**Point defects in crystals that contain cadmium and their maximum shift of a host atom and outward shift of the neighbours**

The table holds calculated maximum shift of a host atom and outward shift of the neighbours. It covers 12 point defects in crystals that contain cadmium. The calculations used Stillinger-Weber in LAMMPS.

```
crystal       crystal structure                                                                                         defect  max. shift of a host atom (Å)  mean outward shift of neighbours (Å)
ZnCdSeS                  Pmc2_1                                                                   Zn vacancy, cell of 31 atoms                          0.308                                −0.079
CdTe                   wurtzite                                                            Cd-on-Te antisite, cell of 36 atoms                          0.101                                 0.100
ZnCdTe2                     R3m                                                                   Zn vacancy, cell of 27 atoms                          0.902                                −0.272
ZnCdTeSe                   P3m1                                                                   Zn vacancy, cell of 35 atoms                          0.391                                −0.270
Cd4Te3Se                   P3m1                                                     Cd vacancy (site 4 of 4), cell of 31 atoms                          0.590                                −0.540
CdZnS2                    P-4m2                                                            Zn-on-Cd antisite, cell of 32 atoms                          0.131                                −0.129
Zn3Cd3SeS5                 P3m1                                                     Zn vacancy (site 3 of 3), cell of 35 atoms                          0.661                                −0.204
Zn2CdHgS4                  P3m1  S vacancy (next to 3 Hg and 1 Zn), +2.4% biaxial strain in the (0001) plane, cell of 31 atoms                          0.062                                −0.054
CdHgTeSe                    R3m                                                                   Te vacancy, cell of 27 atoms                          2.793                                −0.796
Cd2TeSe                    C222                                              Te-on-Se antisite (site 2 of 2), cell of 24 atoms                          0.121                                 0.117
Zn2CdSe3                   P3m1                                                     Cd vacancy (site 1 of 2), cell of 47 atoms                          0.413                                −0.287
Cd3Hg2Te3Se2                R3m                                             Te-on-Se antisite (next to 4 Cd), cell of 30 atoms                          0.131                                 0.122
```

In most cases a larger maximum shift of a host atom goes with a smaller outward shift of the neighbours. This is a tendency, not a law. Compare the Te-on-Se antisite in Cd3Hg2Te3Se2 and the S vacancy in Zn2CdHgS4. The maximum shift of a host atom of the Te-on-Se antisite in Cd3Hg2Te3Se2 is larger: 0.131 Å against 0.062 Å. But its outward shift of the neighbours is larger: 0.122 Å against −0.054 Å. Likewise, the maximum shift of a host atom of the Zn vacancy in ZnCdTe2, 0.902 Å, is larger than that of the Cd vacancy in Cd4Te3Se, 0.590 Å. The outward shift of the neighbours of the Zn vacancy in ZnCdTe2 is larger, however: −0.272 Å compared with −0.540 Å. The outward shift of the neighbours ranges from −0.796 Å for the Te vacancy in CdHgTeSe to 0.122 Å for the Te-on-Se antisite in Cd3Hg2Te3Se2.